Computed shear modulus, elastic constant C11, Debye temperature and elastic constant C33, crystals of space group P-3m1

This table holds shear modulus, elastic constant C11, Debye temperature and elastic constant C33 of 14 crystals of space group P-3m1, each computed with rigid-ion Morse using LAMMPS 22 Jul 2025. These calculations do not show whether all of these crystals can be made, and some exist only on paper.

| crystal | shear modulus (GPa) | C11 (GPa) | elastic Debye temperature (K) | C33 (GPa) |
|---|---|---|---|---|
| BaSr2O3 | 36.64 | 113.9 | 325.7 | 102.5 |
| SnSiO4 | 26.78 | 120.9 | 381.3 | 201.4 |
| Mg2GeO4 | 47.98 | 146.3 | 521.8 | 308.1 |
| TiSiO4 | 35.34 | 152.8 | 526.9 | 198.4 |
| BaSr2TiSn2O9 | 90.60 | 285.9 | 534.2 | 295.4 |
| Ba2SrZrTi2O9 | 89.68 | 297.9 | 550.8 | 318.1 |
| Ba2SrTi3O9 | 89.52 | 311.1 | 563.6 | 334.9 |
| BaSr2ZrTi2O9 | 90.79 | 297.5 | 573.8 | 304.0 |
| BaSr2Zr3O9 | 101.45 | 309.4 | 579.2 | 280.9 |
| Ba2CaTi3O9 | 89.50 | 313.5 | 583.8 | 331.8 |
| Mn2NiO3 | 86.41 | 259.1 | 585.7 | 264.5 |
| BaSr2Ti3O9 | 92.46 | 313.5 | 593.7 | 334.9 |
| Zr2GeO6 | 116.12 | 416.1 | 659.6 | 431.8 |
| MgNi2O3 | 110.60 | 333.3 | 695.7 | 334.9 |

- MgNi2O3 has the highest Debye temperature (695.7 K), BaSr2O3 the lowest (325.7 K).
- As a rule, though not without exceptions, a crystal with a higher Debye temperature also has a higher elastic constant C11.
- The comparison between Mn2NiO3 and Ba2SrTi3O9 breaks the pattern. The Debye temperature is 585.7 K for Mn2NiO3 and 563.6 K for Ba2SrTi3O9, but the elastic constant C11 of Mn2NiO3, 259.1 GPa, is lower than the 311.1 GPa found for Ba2SrTi3O9.
- A similar Debye temperature does not ensure a similar elastic constant C11: TiSiO4 and BaSr2TiSn2O9 have 526.9 K and 534.2 K, yet 152.8 GPa and 285.9 GPa.